Collected here are the ionisation energy, electron affinity and band gap of 10 single layers. None of the values is taken from experiment, since each was obtained in an LDA calculation with GPAW 26.7.0 with local orbitals. Before these calculations, the crystal structures had been relaxed with r2SCAN.

| crystal | ionisation energy (eV) | electron affinity (eV) | band gap (eV) |
|---|---|---|---|
| CdMoSO6 | 8.9 | 6.2 | 2.76 |
| CdMoSeO6 | 8.6 | 5.5 | 3.12 |
| CdMoTeO6 | 8.2 | 5.1 | 3.07 |
| MgGeBr6 | 7.1 | 5.6 | 1.52 |
| CdGeBr6 | 6.9 | 5.5 | 1.41 |
| ZnGeBr6 | 6.8 | 5.4 | 1.39 |
| HgGeBr6 | 6.7 | 5.4 | 1.31 |
| InSe | 5.9 | 4.6 | 1.36 |
| GaSe | 5.8 | 3.9 | 1.81 |
| AlSe | 5.7 | 3.8 | 1.88 |

Crystals with a larger electron affinity tend to have a higher ionisation energy as well, although the trend is not strict. Not all crystals follow the trend, as CdGeBr6 and CdMoTeO6 show. The electron affinity is larger for CdGeBr6 (5.5 eV versus 5.1 eV), but the ionisation energy of CdGeBr6, 6.9 eV, is lower than that of CdMoTeO6, 8.2 eV. Averaged over the 3 crystals that contain molybdenum, the ionisation energy comes to 8.6 eV, compared with 6.4 eV for the others.